## The elastic constant C11, density, elastic constant C44 and Debye temperature of crystals that contain aluminium

The unnamed code was used with PBEsol to calculate the elastic constant C11, density, elastic constant C44 and Debye temperature of 13 crystals that contain aluminium. The table gives the results.

| crystal | C11 (GPa) | density (g/cm³) | C44 (GPa) | elastic Debye temperature (K) |
|---|---|---|---|---|
| Al2HgTe4 (P-42m) | 50 | 5.7 | 19.56 | 177.8 |
| ZnAl2Te4 (P-42m) | 56 | 5.0 | 28.33 | 222.6 |
| ZnAlGaSe4 (I-4) | 62 | 4.8 | 36.12 | 266.8 |
| GaAlSb2 (I-42d) | 81 | 4.9 | 38.33 | 267.8 |
| AlGaIn4As6 (P3m1) | 100 | 5.3 | 23.96 | 260.9 |
| Al2In3P5 (R3m) | 129 | 3.9 | 31.86 | 353.7 |
| Y3AlO (Pm-3m) | 170 | 5.0 | 54.53 | 403.5 |
| TiAl2Pt (P4/mmm) | 211 | 8.2 | 111.61 | 373.6 |
| V6AlSn (Pm-3) | 233 | 6.7 | 14.86 | 264.1 |
| Ti3Al2Mo (P-3m1) | 257 | 5.2 | 67.03 | 487.9 |
| YAlO3 (R32) | 322 | 4.8 | 75.29 | 597.0 |
| TaAlRhRu (P4mm) | 355 | 11.9 | 112.46 | 387.8 |
| LiAlO2 (R-3m) | 412 | 3.4 | 65.34 | 923.1 |

Crystals with a higher Debye temperature mostly have a higher elastic constant C44 as well. LiAlO2 is an exception. Its Debye temperature is higher than that of TaAlRhRu, 923.1 K against 387.8 K. Yet its elastic constant C44 is lower, 65.34 GPa against 112.46 GPa. For TaAlRhRu, the elastic constant C44 is 112.46 GPa. No other crystal here reaches that. At the other end stands V6AlSn, with 14.86 GPa.